### Data for crystals of three elements: minimum direct gap, mean nearest-neighbour distance and formation energy

Below are 8 crystals of three elements with their minimum direct gap, mean nearest-neighbour distance and formation energy. All values are calculated, with r2SCAN in VASP.

```
crystal      structure  minimum direct gap (eV)  mean nearest-neighbour distance (Å)  formation energy (eV/atom)
Zn3SeS2         P6_3mc                     2.19                               2.3515                     -0.9230
NaCuSe          P4/nmm                     0.61                               2.6784                     -0.7327
GaIn3O6             R3                     2.11                               2.0495                     -1.8958
HfTiO4            Pmmm                     2.28                               2.0007                     -3.5811
Na3PSe4          I-43m                     1.53                               2.5068                     -0.9129
MgScGa    half-Heusler                     0.41                               2.7906                     -0.3672
Y2Mg3P4          P-43m                     2.06                               2.6537                     -0.9310
Li2SnTe3          Imm2                     0.81                               2.7363                     -0.6971
```

- As a rule, the mean nearest-neighbour distance falls as the minimum direct gap rises in this table, though not in every case.
- I note Zn3SeS2 and GaIn3O6 as one departure from the rule. The minimum direct gap of Zn3SeS2 (2.19 eV) is larger than that of GaIn3O6 (2.11 eV), and still its mean nearest-neighbour distance, 2.3515 Å, is larger than 2.0495 Å.
- Of the crystals listed, MgScGa has the largest mean nearest-neighbour distance (2.7906 Å) and HfTiO4 the smallest mean nearest-neighbour distance (2.0007 Å).